Mean nearest-neighbour distance, Debye temperature and bulk modulus in a set of crystals that contain mercury

The table below lists the mean nearest-neighbour distance, Debye temperature and bulk modulus of 9 crystals that contain mercury, all calculated with PET-OMat-S in UPET 0.3.1.

<table>
<tr><th>crystal</th><th>structure</th><th>mean nearest-neighbour distance (Å)</th><th>elastic Debye temperature (K)</th><th>bulk modulus (GPa)</th></tr>
<tr><td>NaHgCl2</td><td>P4/mmm</td><td>2.94</td><td>116.22</td><td>27</td></tr>
<tr><td>MgHgTe2</td><td>I-42d</td><td>2.84</td><td>150.62</td><td>35</td></tr>
<tr><td>BaHg2SnSe4</td><td>I222</td><td>2.73</td><td>151.23</td><td>30</td></tr>
<tr><td>Ag2HgGeTe3Se</td><td>Aem2</td><td>2.64</td><td>152.51</td><td>39</td></tr>
<tr><td>Hg2SeS</td><td>I-42d</td><td>2.63</td><td>158.48</td><td>44</td></tr>
<tr><td>Cd3Hg2SeS4</td><td>R3m</td><td>2.59</td><td>187.95</td><td>49</td></tr>
<tr><td>Zn4Hg2SeS5</td><td>P3m1</td><td>2.41</td><td>238.43</td><td>58</td></tr>
<tr><td>ZnAg2HgAs2S6</td><td>P1</td><td>2.36</td><td>206.31</td><td>32</td></tr>
<tr><td>BeHgS2</td><td>R3m</td><td>2.21</td><td>272.30</td><td>63</td></tr>
</table>

The mean nearest-neighbour distance ranges from 2.21 Å for BeHgS2 up to 2.94 Å for NaHgCl2. Crystals with a larger mean nearest-neighbour distance mostly have a lower Debye temperature. One case that goes against this is Zn4Hg2SeS5 compared with ZnAg2HgAs2S6. With a mean nearest-neighbour distance of 2.41 Å against 2.36 Å, Zn4Hg2SeS5 has the larger mean nearest-neighbour distance, but its Debye temperature of 238.43 K is higher than the 206.31 K of ZnAg2HgAs2S6.